## Mean nearest-neighbour distance and surface energy computed for films with (111) faces

The table lists the mean nearest-neighbour distance and surface energy of 12 films with (111) faces, calculated with SevenNet-0 in SevenNet 0.13.0.

| crystal | crystal structure | film | mean nearest-neighbour distance (Å) | surface energy (J/m²) |
|---|---|---|---|---|
| SrBi3(111) | Cu3Au type | 5.8 Å | 3.3794 | 0.226 |
| LaIn3(111) | Cu3Au type | 11.1 Å | 3.2890 | 0.537 |
| MgCd3(111) | Cu3Au type | 7.7 Å | 3.1391 | 0.411 |
| Au(111) | fcc | 9.5 Å | 2.9495 | 0.724 |
| CrAu3(111) | Cu3Au type | 9.3 Å | 2.8469 | 0.706 |
| BaF2(111) | fluorite | 14.5 Å | 2.6898 | 0.301 |
| AlPt3(111) | Cu3Au type | 8.9 Å | 2.6850 | 1.300 |
| Cu3Au(111) | Cu3Au type | 6.4 Å | 2.6296 | 1.093 |
| Cu(111) | fcc | 16.8 Å | 2.5542 | 1.294 |
| Fe3Si(111) | Cu3Au type | 4.1 Å | 2.4697 | 1.787 |
| CoSi2(111) | fluorite | 9.3 Å | 2.2921 | 0.897 |
| CeB6(111) | Pm-3m | 11.9 Å | 1.7947 | 1.463 |

- Of all entries, SrBi3(111) has the largest mean nearest-neighbour distance (3.3794 Å) and CeB6(111) the smallest mean nearest-neighbour distance (1.7947 Å).
- There is a tendency for the mean nearest-neighbour distance to be smaller when the surface energy is higher.
- AlPt3(111) and CoSi2(111) run counter to this tendency. The surface energy of AlPt3(111) (1.300 J/m²) exceeds that of CoSi2(111) (0.897 J/m²), whereas the mean nearest-neighbour distance of AlPt3(111) (2.6850 Å) is larger than that of CoSi2(111) (2.2921 Å).